# Computed bulk modulus, Young's modulus and elastic constant C44 for a set of crystals of three elements

The table lists the bulk modulus, Young's modulus and elastic constant C44 of 10 crystals of three elements, calculated with PET-OMat-S in UPET. The mean atomic mass is not a calculated result. It follows from the chemical formula.

| crystal | structure | mean atomic mass (u) | bulk modulus (GPa) | Young's modulus (GPa) | C44 (GPa) |
|---|---|---|---|---|---|
| Co5Ag6Au | P3m1 | 94.90 | 117.87 | 90.64 | 22.6 |
| CrPt3Si4 | R3 | 93.70 | 186.98 | 127.85 | 54.6 |
| Ga5Sb4As | R3m | 91.06 | 46.31 | 72.75 | 26.0 |
| Si2Ge3Sn5 | R3m | 86.76 | 44.30 | 63.07 | 24.1 |
| RuMo3Si4 | P-6m2 | 62.66 | 204.95 | 248.45 | 164.7 |
| Li2IBr | P4/mmm | 55.17 | 21.43 | 34.41 | 16.2 |
| Sc3SnB | Pm-3m | 52.88 | 88.44 | 163.98 | 60.8 |
| Al3NiPd | P3m1 | 49.21 | 127.30 | 180.18 | 72.9 |
| HfSi2C3 | I-4m2 | 45.12 | 179.57 | 137.60 | 16.8 |
| Al6AsN5 | P31m | 25.57 | 154.74 | 228.95 | 88.2 |

Crystals with a higher Young's modulus tend to have a higher elastic constant C44. An exception is HfSi2C3: its Young's modulus is higher than that of Ga5Sb4As (137.60 GPa against 72.75 GPa), yet its elastic constant C44 is lower (16.8 GPa against 26.0 GPa). RuMo3Si4 has the highest elastic constant C44 in the table, 164.7 GPa. The lowest is that of Li2IBr, 16.2 GPa.